# Calculated band gap and mean nearest-neighbour distance of single layers

Below, 9 single layers are listed together with their band gap and mean nearest-neighbour distance, which were obtained from PBE calculations in GPAW.

```json
[
  {"crystal": "WPI", "band gap (eV)": 0.000, "mean nearest-neighbour distance (Å)": 2.58},
  {"crystal": "Mo4Te7Se", "band gap (eV)": 1.095, "mean nearest-neighbour distance (Å)": 2.67},
  {"crystal": "ZrSn3SeS7", "band gap (eV)": 0.641, "mean nearest-neighbour distance (Å)": 2.57},
  {"crystal": "Ta3WS8", "band gap (eV)": 0.000, "mean nearest-neighbour distance (Å)": 2.45},
  {"crystal": "ZnSnPCl", "band gap (eV)": 0.487, "mean nearest-neighbour distance (Å)": 2.59},
  {"crystal": "ReTeSe", "band gap (eV)": 0.000, "mean nearest-neighbour distance (Å)": 2.59},
  {"crystal": "GeSn3Se4S4", "band gap (eV)": 0.611, "mean nearest-neighbour distance (Å)": 2.57},
  {"crystal": "Al2Cl5F", "band gap (eV)": 5.310, "mean nearest-neighbour distance (Å)": 2.17},
  {"crystal": "NbVWS6", "band gap (eV)": 0.000, "mean nearest-neighbour distance (Å)": 2.40}
]
```

For Mo4Te7Se a mean nearest-neighbour distance of 2.67 Å was obtained, the largest in the set, and for Al2Cl5F one of 2.17 Å, the smallest. No clear relation between the mean nearest-neighbour distance and the band gap is seen in this table.